Calculation setup: MACE-MPA-0, code MACE. The table gives formation energy, maximum zone-centre phonon frequency without LO shift and minimum optical phonon frequency for 18 crystals of space group Fm-3m.

```
crystal     formation energy (eV/atom)  max. phonon at Γ, no LO shift (cm⁻¹)  min. optical phonon at Γ (cm⁻¹)
AlFe6SnC2                        -0.06                                   584                               81
Mn8CN                            -0.14                                   667                               46
Co21Pt2B6                        -0.16                                   557                               66
Sc6In2O                          -0.96                                   346                              101
Ba2ScNbSe6                       -1.41                                   235                              -63
SrCaRu2O6                        -1.84                                   706                             -230
BaSrRu2O6                        -1.87                                   609                             -129
K2NbBiO6                         -1.92                                   746                               86
SrEu2IrO6                        -2.09                                   783                             -239
SrCaSn2O6                        -2.28                                   799                             -215
NaTa2BiO6                        -2.33                                   794                              -93
BaNb2PbO6                        -2.48                                   588                               21
Ca2TiReO6                        -2.66                                   811                             -192
KScTi2O6                         -2.81                                   886                             -320
SrTi2PbO6                        -2.88                                   779                             -151
NaLaTa2O6                        -2.88                                   785                             -127
SrCaTi2O6                        -3.26                                   840                             -162
BaCaZr2O6                        -3.30                                   797                             -185
```

Formation energy ranges from -3.30 eV/atom for BaCaZr2O6 to -0.06 eV/atom for AlFe6SnC2. As formation energy goes up, maximum zone-centre phonon frequency without LO shift mostly goes down: entries with a higher formation energy usually show a lower maximum zone-centre phonon frequency without LO shift. The tendency breaks for SrCaSn2O6 and SrTi2PbO6. Although the formation energy of SrCaSn2O6 (-2.28 eV/atom) is higher than that of SrTi2PbO6 (-2.88 eV/atom), the maximum zone-centre phonon frequency without LO shift of SrCaSn2O6 (799 cm⁻¹) is higher than that of SrTi2PbO6 (779 cm⁻¹). Read the minus signs in the phonon frequencies as imaginary frequencies. Where they appear, the structure is not stable in the form used for the calculation.